### Electron affinity, minimum direct gap and ionisation energy of films with (11-20) faces that contain antimony

Below are 11 films with (11-20) faces that contain antimony. For each one, the table shows the electron affinity, minimum direct gap and ionisation energy that come out of our r2SCAN calculations in VASP. The structures we start from come out of an earlier relaxation with PBE, not with the method used here.

| crystal | crystal structure | film | electron affinity (eV) | minimum direct gap (eV) | ionisation energy (eV) |
|---|---|---|---|---|---|
| AgSbTe2(11-20) | R-3m | 8.7 Å | 3.973 | 0.68 | 4.387 |
| Al2GaSb3(11-20) | P3m1 | 8.8 Å | 4.017 | 1.39 | 4.991 |
| Al2InSb3(11-20) | P3m1 | 9.0 Å | 3.950 | 1.42 | 5.013 |
| GaAlSb2(11-20) | P3m1 | 11.0 Å | 3.904 | 1.29 | 5.061 |
| AlIn2Sb2As(11-20) | P3m1 | 6.7 Å | 4.487 | 0.73 | 5.086 |
| Al2Ga2InSb5(11-20) | R3m | 4.5 Å | 3.774 | 1.62 | 5.173 |
| Al4InSb5(11-20) | R3m | 4.5 Å | 3.669 | 1.74 | 5.300 |
| Al3SbAs2(11-20) | P3m1 | 8.3 Å | 4.152 | 1.46 | 5.358 |
| Al2In2SbP3(11-20) | – | 8 Å, Sb at the surface | 3.783 | 1.69 | 5.389 |
| Al2InSb2As(11-20) | P3m1 | 4.4 Å | 3.644 | 1.79 | 5.411 |
| PbSbAsO6(11-20) | P312 | 5.2 Å | 3.851 | 3.36 | 7.068 |

Minimum direct gap and ionisation energy tend to move together here: a larger minimum direct gap usually comes with a higher ionisation energy. Take Al2GaSb3(11-20) and AlIn2Sb2As(11-20). The minimum direct gap of Al2GaSb3(11-20) is larger, 1.39 eV against 0.73 eV, but its ionisation energy, 4.991 eV, is lower than that of AlIn2Sb2As(11-20), 5.086 eV. The 4 crystals that contain arsenic have a mean ionisation energy of 5.731 eV, and the others have one of 5.045 eV.